For 13 crystals that contain arsenic, density and formation energy were calculated with PBEsol in VASP and are tabulated below.

| crystal | structure | density (g/cm³) | formation energy (eV/atom) |
|---|---|---|---|
| K2Na2AsCl | Pmn2_1 | 2.2 | -0.822 |
| K4NiPdAs4 | C2/m | 3.9 | -0.448 |
| Cd2GeSnAsP3 | P1 | 5.0 | -0.077 |
| Ga4As3P | P-4m2 | 5.0 | -0.331 |
| BiAsS4 | I4_1/a | 5.1 | -0.015 |
| Ga3SbAsP | Pm | 5.1 | -0.237 |
| AlIn6As6P | Cm | 5.3 | -0.225 |
| AlGaIn6As8 | Pm | 5.4 | -0.211 |
| ScPb2AsS6 | Fm-3m | 5.5 | -0.392 |
| SiPbAs2 | P3m1 | 6.0 | 0.262 |
| SbAsTe2Se | Cm | 6.4 | -0.105 |
| In4AsN3 | Cm | 6.6 | 0.112 |
| AgSn2As2 | R-3m | 7.2 | 0.012 |

AgSn2As2 shows the highest density here (7.2 g/cm³), while K2Na2AsCl shows the lowest (2.2 g/cm³). Crystals whose density is higher tend to have a higher formation energy as well. Compared with Cd2GeSnAsP3, ScPb2AsS6 has a higher density (5.5 g/cm³, 5.0 g/cm³) and still a lower formation energy (-0.392 eV/atom, -0.077 eV/atom).